Table of minimum direct gaps for crystals of two elements

The values in the table are computed ones: the minimum direct gaps of 13 crystals of two elements, from PBEsol runs in GPAW 26.7.0 with local orbitals. Before these calculations, the structures had already been relaxed with r2SCAN. Unlike the other columns, the mean atomic mass needs no calculation. It follows from the formula.

| crystal | structure | mean atomic mass (u) | minimum direct gap (eV) |
|---|---|---|---|
| CaH2 | Pnma | 14 | 3.6 |
| SiC | P6_3mc | 20 | 3.3 |
| Si7C | I-42m | 26 | 0.3 |
| TiO2 | Pbca | 27 | 2.2 |
| CuP2 | P2_1/c | 42 | 0.8 |
| BAs | zinc blende | 43 | 3.4 |
| Si3Ge2 | C2/m | 46 | 0.8 |
| Cu2O | Pn-3m | 48 | 0.5 |
| ZnS | P6_3mc | 49 | 2.0 |
| SnO2 | Pbca | 50 | 1.1 |
| SiGe | zinc blende | 50 | 1.6 |
| AlAs | zinc blende | 51 | 1.9 |
| BSb | zinc blende | 66 | 3.0 |

In this table the minimum direct gap and the mean atomic mass show no clear relation to each other. The largest minimum direct gap belongs to CaH2 (3.6 eV), the smallest minimum direct gap to Si7C (0.3 eV).